Surface energy and mean nearest-neighbour distance for a set of films with (100) faces

The following table gives calculated values of surface energy and mean nearest-neighbour distance for 10 films with (100) faces. All values were obtained with PET-OMat-S in UPET.

| crystal | crystal structure | film | surface energy (J/m²) | mean nearest-neighbour distance (Å) |
|---|---|---|---|---|
| PdPtSi2(100) | Pmn2_1 | 5.4 Å | 1.292 | 2.412 |
| Cd5Te2S3(100) | I-4m2 | 4.4 Å | 0.206 | 2.576 |
| MgZnO2(100) | Cmmm | 11.8 Å | 2.552 | 1.947 |
| CsAuBr3(100) | I4/mmm | 15.9 Å | 0.062 | 2.763 |
| ZrTa2C3(100) | P2_1/m | 11.1 Å | 2.916 | 2.171 |
| Co4Pd3(100) | C2/m | 15.6 Å | 1.909 | 2.490 |
| SmPtSi3(100) | I4mm | 4.3 Å | 0.982 | 2.555 |
| TaWSi4(100) | Cmmm | 9.1 Å | 1.975 | 2.595 |
| TiSi(100) | Pnma | 16.3 Å | 2.265 | 2.477 |
| LaMnRuSi2(100) | I-4m2 | 8.1 Å | 1.702 | 2.534 |

The table shows a broad inverse tendency: where the surface energy is higher, the mean nearest-neighbour distance is usually smaller. TaWSi4(100) departs from this tendency. Its surface energy is higher than that of PdPtSi2(100) (1.975 J/m² against 1.292 J/m²), yet its mean nearest-neighbour distance is larger (2.595 Å against 2.412 Å). The mean nearest-neighbour distance is largest for CsAuBr3(100), at 2.763 Å, and smallest for MgZnO2(100), at 1.947 Å.